Each of the 9 gallium vacancies in this table has its maximum shift of a host atom and outward shift of the neighbours given, calculated with PBEsol in VASP.

```
crystal,crystal structure,defect,max. shift of a host atom (Å),mean outward shift of neighbours (Å)
GaIn3Sb3As,Pmm2,"Ga vacancy, cell of 31 atoms",0.379,-0.20
GaAlP2,R3m,"Ga vacancy, cell of 27 atoms",0.168,-0.16
GaMo3,Pm-3n,"Ga vacancy, cell of 31 atoms",0.051,-0.05
GaP,R-3m,"Ga vacancy, cell of 27 atoms",0.511,-0.03
Ti2GaC,P6_3/mmc,"Ga vacancy, cell of 31 atoms",0.032,0.00
Sr2GaSbO6,P4/mbm,"Ga vacancy, cell of 39 atoms",0.139,0.11
ZnGa2O4,spinel,"Ga vacancy, cell of 27 atoms",0.190,0.17
Ga2InN3,P3m1,"Ga vacancy (site 2 of 2), cell of 23 atoms",0.240,0.24
GaInN2,R3m,"Ga vacancy, cell of 27 atoms",0.392,0.33
```

The maximum shift of a host atom ranges from 0.032 Å for the Ga vacancy in Ti2GaC up to 0.511 Å for the Ga vacancy in GaP. In this table the outward shift of the neighbours and the maximum shift of a host atom show no clear relation. If we group by whether the crystals contain indium, the 3 that do average 0.337 Å in maximum shift of a host atom, and the others 0.182 Å.